# Table of static permittivity, Poisson's ratio and refractive index: crystals of space group C2/m that contain oxygen

This table holds static permittivity, Poisson's ratio and refractive index of 7 crystals of space group C2/m that contain oxygen. Each value is a PBEsol result from the unnamed code.

| crystal | static relative permittivity | Poisson's ratio | long-wavelength refractive index |
|---|---|---|---|
| Ca2MgHg3O6 | 8.2 | 0.38 | 2.13 |
| CaMg2Hg3O6 | 8.5 | 0.37 | 2.22 |
| LaY2Cu3O6 | 11.9 | 0.38 | 2.25 |
| TaGaO4 | 13.8 | 0.34 | 2.07 |
| ThHf2O6 | 16.7 | 0.31 | 2.09 |
| Sr4GeSnO8 | 19.3 | 0.26 | 2.01 |
| LuYO3 | 21.4 | 0.36 | 2.14 |

The table shows a tendency: a higher Poisson's ratio goes mostly with a higher refractive index. The tendency does not always hold. For Ca2MgHg3O6, the Poisson's ratio is higher than for CaMg2Hg3O6 (0.38 against 0.37), and still its refractive index is lower (2.13 against 2.22).